# Crystals of three elements: mean nearest-neighbour distance, formation energy and density

The table lists mean nearest-neighbour distance, formation energy and density for 11 crystals of three elements, calculated with PBE+D3(BJ) in VASP. Mean atomic masses are listed for reference. They follow from the formula alone.

```json
[
  {"crystal": "Al2BiAs", "structure": "R3m", "mean nearest-neighbour distance (Å)": 2.5351, "mean atomic mass (u)": 84, "formation energy (eV/atom)": -0.062, "density (g/cm³)": 5.19},
  {"crystal": "Sn2SeS3", "structure": "P-6m2", "mean nearest-neighbour distance (Å)": 2.6749, "mean atomic mass (u)": 69, "formation energy (eV/atom)": -0.215, "density (g/cm³)": 5.13},
  {"crystal": "MgSnP2", "structure": "R3m", "mean nearest-neighbour distance (Å)": 2.4822, "mean atomic mass (u)": 51, "formation energy (eV/atom)": -0.232, "density (g/cm³)": 3.44},
  {"crystal": "Ni3CuI8", "structure": "C2/m", "mean nearest-neighbour distance (Å)": 2.6991, "mean atomic mass (u)": 105, "formation energy (eV/atom)": -0.400, "density (g/cm³)": 6.23},
  {"crystal": "NbInS4", "structure": "P-6m2", "mean nearest-neighbour distance (Å)": 2.5460, "mean atomic mass (u)": 56, "formation energy (eV/atom)": -0.587, "density (g/cm³)": 4.62},
  {"crystal": "AgBiO2", "structure": "P4mm", "mean nearest-neighbour distance (Å)": 2.2896, "mean atomic mass (u)": 87, "formation energy (eV/atom)": -0.631, "density (g/cm³)": 9.56},
  {"crystal": "HfPt2Se6", "structure": "C2/m", "mean nearest-neighbour distance (Å)": 2.5469, "mean atomic mass (u)": 116, "formation energy (eV/atom)": -0.643, "density (g/cm³)": 8.79},
  {"crystal": "W2SeS3", "structure": "P-6m2", "mean nearest-neighbour distance (Å)": 2.4402, "mean atomic mass (u)": 90, "formation energy (eV/atom)": -0.840, "density (g/cm³)": 8.35},
  {"crystal": "VSeS", "structure": "P6_3mc", "mean nearest-neighbour distance (Å)": 2.3830, "mean atomic mass (u)": 54, "formation energy (eV/atom)": -0.845, "density (g/cm³)": 5.03},
  {"crystal": "W3MoS8", "structure": "Cm", "mean nearest-neighbour distance (Å)": 2.4043, "mean atomic mass (u)": 75, "formation energy (eV/atom)": -0.964, "density (g/cm³)": 7.22},
  {"crystal": "Hf3TaSe8", "structure": "C2/m", "mean nearest-neighbour distance (Å)": 2.6343, "mean atomic mass (u)": 112, "formation energy (eV/atom)": -1.181, "density (g/cm³)": 8.03}
]
```

The density ranges from 3.44 g/cm³ for MgSnP2 up to 9.56 g/cm³ for AgBiO2. There is a tendency for the mean atomic mass to be higher in crystals whose density is higher. Compare AgBiO2 with Hf3TaSe8. With 9.56 g/cm³, AgBiO2 has a higher density than Hf3TaSe8 (8.03 g/cm³), and still its mean atomic mass of 87 u is lower than that of Hf3TaSe8, which is 112 u. Density is mean atomic mass over volume per atom, so the larger volume per atom of Hf3TaSe8 (23.2 Å³ against 15.1 Å³ for AgBiO2) makes it less dense than AgBiO2 despite its heavier atoms.